The following table collects calculated elastic constant C13 and Debye temperature for 21 crystals that contain selenium. We obtain them with PBEsol in the unnamed code. The formula alone fixes the mean atomic mass, so this column does not depend on the calculations.

```
crystal,structure,C13 (GPa),elastic Debye temperature (K),mean atomic mass (u)
Na3TaSe3S,R3m,7,109.9,64.86
Tl3SbSe3,R3m,19,114.8,138.83
Hg2TeSe,R3m,32,138.7,151.94
Hg5TeSeS3,R3m,38,149.0,130.57
MgCd5Te4Se2,P3m1,30,165.3,104.56
Bi4Se3,R-3m,32,166.6,153.26
Zn2Cd2Te3Se,P3m1,31,184.3,102.17
Cd6SeS5,P-62m,58,194.2,76.14
CdPbSe2,P4/mmm,26,210.8,119.39
Ag4TeSe5,I4/m,49,221.3,95.39
KInSe2,R-3m,23,230.5,77.97
CdSn2Se2S,P3m1,50,231.2,89.97
Zn4CdTeSe4,R3m,36,233.2,81.74
GeSn2Se2S,P3m1,35,250.3,83.34
Ga4GeSb2Se,I-42m,39,266.4,84.25
Zn4TeSe2S,P3m1,36,268.7,72.39
AlGaSe3,R-3,44,271.6,66.72
Sr2CdSe2F2,P-4m2,40,273.6,69.08
Ga3CuAs2Se2,P-4m2,53,298.6,72.56
Zn6SeS5,P-4m2,63,339.2,52.63
Ni3SeO6,R3,133,574.2,35.10
```

The elastic constant C13 ranges from 7 GPa for Na3TaSe3S to 133 GPa for Ni3SeO6. As a rule, the Debye temperature is higher where the elastic constant C13 is higher. Compare Cd6SeS5 with Zn4TeSe2S: the elastic constant C13 is 58 GPa for Cd6SeS5 and 36 GPa for Zn4TeSe2S, while the Debye temperature is 194.2 K and 268.7 K. So the crystal with the higher elastic constant C13 here has the lower Debye temperature.